### Calculated values of volume per atom, density of states near the Fermi level and formation energy, crystals that contain nitrogen

The table lists the volume per atom, density of states near the Fermi level and formation energy of 9 crystals that contain nitrogen, calculated with rev-vdW-DF2 in VASP 6.6.1. The mean atomic mass is not a calculated result but follows directly from the formula.

```
crystal	structure	volume per atom (Å³)	mean atomic mass (u)	DOS within 0.2 eV of the Fermi level (states/eV per atom)	formation energy (eV/atom)
FePb2N2	I4/mmm	18.8	99.7	0.517	0.60
Hf2InN	P6_3/mmc	16.6	121.5	0.360	-1.14
RuSnN2	R3m	15.2	61.9	0.416	0.36
Mo3N	P6_322	13.1	75.5	0.696	-0.29
Zr2Hf2C3N	R-3m	12.5	73.7	0.156	-1.29
FeBPN	P-6m2	11.7	27.9	0.518	0.19
AlPN2	Pmma	11.7	21.5	0.254	-0.22
B2AsN	C2/m	10.9	27.6	0.121	-0.12
CoBN2	P-6m2	10.8	24.4	0.394	0.09
```

The volume per atom ranges from 10.8 Å³ for CoBN2 to 18.8 Å³ for FePb2N2. In general, a larger volume per atom goes with a higher mean atomic mass in this table. AlPN2 is an exception to this: its volume per atom is larger than that of B2AsN (11.7 Å³ against 10.9 Å³), yet its mean atomic mass is lower (21.5 u against 27.6 u). The 3 crystals that contain boron have a mean volume per atom of 11.1 Å³, against 14.7 Å³ for the others.